# Surface energy, density of states near the Fermi level and mean nearest-neighbour distance across films with (001) faces

For 9 films with (001) faces, we calculated the surface energy, density of states near the Fermi level and mean nearest-neighbour distance with r2SCAN in the unnamed plane-wave code, and the results are gathered in the table below.

| crystal | crystal structure | film | surface energy (J/m²) | DOS within 0.2 eV of the Fermi level (states/eV per atom) | mean nearest-neighbour distance (Å) |
|---|---|---|---|---|---|
| Mg2ZnSi2(001) | P2/c | 10.0 Å | 0.758 | 0.07 | 2.566 |
| Ag(001) | fcc | 6.1 Å | 1.027 | 0.34 | 2.872 |
| MgCu4P2(001) | P4_2/mnm | 7.4 Å | 0.947 | 0.36 | 2.301 |
| RuO2(001) | rutile | 15.5 Å | 1.995 | 0.43 | 1.909 |
| Ba2IrO4(001) | I4/mmm | 6.5 Å | 0.486 | 0.50 | 2.240 |
| NiSi(001) | Pnma | 5.5 Å | 2.022 | 0.58 | 2.227 |
| TiNiSi(001) | Pnma | 3.5 Å | 2.489 | 0.98 | 2.321 |
| Pt(001) | fcc | 9.9 Å | 2.073 | 1.65 | 2.756 |
| Pd2Pt(001) | I4/mmm | 17.8 Å | 1.746 | 1.86 | 2.754 |

For the mean nearest-neighbour distance, the two extremes are Ag(001), at 2.872 Å, and RuO2(001), at 1.909 Å. We find no clear connection between the density of states near the Fermi level and the mean nearest-neighbour distance in these crystals.